**Table of transverse speed of sound, band gap and longitudinal speed of sound for crystals that contain nickel**

The table holds calculated transverse speed of sound, band gap and longitudinal speed of sound. It covers 9 crystals that contain nickel. The method is r2SCAN+rVV10, and the program is VASP 6.6.1.

```
crystal           structure  transverse speed of sound (km/s)  band gap (eV)  longitudinal speed of sound (km/s)
KNiF3      cubic perovskite                               3.4            2.4                                 6.2
GaNi3            Cu3Au type                               3.1            0.0                                 5.9
NiAs2O6               P-31m                               4.2            2.6                                 7.4
Ni3Ge            Cu3Au type                               3.3            0.0                                 6.1
NiSb2O6               P-31m                               3.4            1.9                                 6.3
ZrNi3            Cu3Au type                               2.8            0.0                                 5.7
TiNi3            Cu3Au type                               3.7            0.0                                 6.7
Ni3Si            Cu3Au type                               3.8            0.0                                 7.0
Ba2NiMoO6             Fm-3m                               3.4            2.1                                 6.2
```

The longitudinal speed of sound ranges from 5.7 km/s for ZrNi3 to 7.4 km/s for NiAs2O6. Crystals with a higher longitudinal speed of sound mostly have a higher transverse speed of sound as well.